**Crystals that contain silicon: mean nearest-neighbour distance and density of states near the Fermi level**

Below you'll find the mean nearest-neighbour distance and density of states near the Fermi level of 14 crystals that contain silicon. Everything was calculated in VASP at the revTPSS level. The mean atomic mass is fixed by the formula alone and isn't an output of the calculations.

| crystal | structure | mean nearest-neighbour distance (Å) | mean atomic mass (u) | DOS within 0.2 eV of the Fermi level (states/eV per atom) |
|---|---|---|---|---|
| YRh2Si2 | I4/mmm | 2.5214 | 70.2 | 0.4 |
| Si3C | R-3m | 2.0757 | 24.1 | 0.4 |
| Pt4SiGe3 | Pm | 2.4650 | 128.3 | 0.2 |
| Co2Pt2SiGe3 | Pm | 2.3474 | 94.3 | 0.2 |
| PtRhSi | half-Heusler | 2.4273 | 108.7 | 0.3 |
| Ti2TaSi2 | P4/mbm | 2.4917 | 66.6 | 0.4 |
| Ni4SiGe3 | Pm | 2.3000 | 60.1 | 0.3 |
| NbNiSi | half-Heusler | 2.4317 | 59.9 | 0.9 |
| Ti2TaSi4Ge2 | C222 | 2.5503 | 59.4 | 0.3 |
| TiTaSiC | R3m | 2.2762 | 67.2 | 0.6 |
| LaRu3Si2 | P6/mmm | 2.5570 | 83.0 | 0.9 |
| MoSi2 | I4/mmm | 2.5941 | 50.7 | 0.1 |
| MnSi2 | I4/mcm | 2.3832 | 37.0 | 0.6 |
| HfWSi | Ima2 | 2.5902 | 130.1 | 0.5 |

The range of mean nearest-neighbour distance runs from 2.0757 Å for Si3C up to 2.5941 Å for MoSi2. There's no obvious trend connecting mean nearest-neighbour distance with mean atomic mass in these data.

One caveat: whether all of these crystals can be made is not something this kind of calculation shows, and some exist only on paper.